## Iron-doped crystals: maximum atomic spin moment and distance to the site's neighbours

Here are 8 iron-doped crystals together with their maximum atomic spin moment and distance to the site's neighbours. These values are calculated, not measured: the method is PBE, and the program is VASP 6.6.1.

```
crystal    crystal structure                                                                defect  max. spin moment of an atom (μB)  mean distance to neighbours (Å)
MnGa4                  Im-3m                                            Fe-doped, cell of 30 atoms                              1.39                            2.424
CoNiO2                  R-3m                                            Fe-doped, cell of 28 atoms                              3.67                            2.088
MgGeBr6                    –                                     Fe-doped, sheet, cell of 32 atoms                              1.90                            2.437
SiGeO4                  Cmmm                                            Fe-doped, cell of 24 atoms                              1.60                            1.885
AlNi                    R-3m  Fe-doped, +1.6% biaxial strain in the (0001) plane, cell of 32 atoms                              1.89                            2.646
Ba2CuTeO2             P4/mmm                                            Fe-doped, cell of 24 atoms                              2.74                            1.891
Ni                       fcc                                            Fe-doped, cell of 27 atoms                              2.82                            2.483
Al2GaN3                   R3                                            Fe-doped, cell of 48 atoms                              3.74                            1.973
```

Reading down the maximum atomic spin moment column, Fe-doped Al2GaN3 has the largest value at 3.74 μB, and Fe-doped MnGa4 has the smallest at 1.39 μB. The distance to the site's neighbours and the maximum atomic spin moment do not seem to follow each other here in any clear way.